**The minimum direct gaps of crystals that contain calcium**

The table summarizes PBE0@PBE results from GPAW for the minimum direct gaps of 9 crystals that contain calcium. The geometries were taken from an earlier relaxation carried out with PBE. Only the mean atomic mass is not computed here. It is fixed by the formula of each crystal.

```json
[
  {"crystal": "CaCdF4 (P4/mmm)", "mean atomic mass (u)": 38.1, "minimum direct gap (eV)": 7.124},
  {"crystal": "CaMgF4 (Pmn2_1)", "mean atomic mass (u)": 23.4, "minimum direct gap (eV)": 9.329},
  {"crystal": "CaMg2Bi2 (P-3m1)", "mean atomic mass (u)": 101.3, "minimum direct gap (eV)": 1.573},
  {"crystal": "Ca3PbF8 (Pm-3m)", "mean atomic mass (u)": 40.0, "minimum direct gap (eV)": 7.849},
  {"crystal": "CaLiAlF6 (P-31c)", "mean atomic mass (u)": 20.9, "minimum direct gap (eV)": 10.704},
  {"crystal": "CaZr2PbO6 (Pmm2)", "mean atomic mass (u)": 52.6, "minimum direct gap (eV)": 5.380},
  {"crystal": "Ba3CaNb2O9 (P6_3/mmc)", "mean atomic mass (u)": 52.1, "minimum direct gap (eV)": 5.771},
  {"crystal": "CaCO3 (Pnma)", "mean atomic mass (u)": 20.0, "minimum direct gap (eV)": 7.742},
  {"crystal": "CaLiInF6 (P-31c)", "mean atomic mass (u)": 30.6, "minimum direct gap (eV)": 8.568}
]
```

Among these crystals, CaLiAlF6 has the largest minimum direct gap at 10.704 eV, while CaMg2Bi2 has the smallest at 1.573 eV. In this set the mean atomic mass and the minimum direct gap pull in opposite directions: where the mean atomic mass is higher, the minimum direct gap is mostly smaller. Still, there are departures from the trend, such as CaMgF4 and CaCO3. Here CaMgF4 has the higher mean atomic mass, at 23.4 u against 20.0 u, while its minimum direct gap is larger, at 9.329 eV against 7.742 eV. Taken as a group, the 5 crystals that contain fluorine show a mean minimum direct gap of 8.715 eV. For the remaining crystals the mean is 5.117 eV.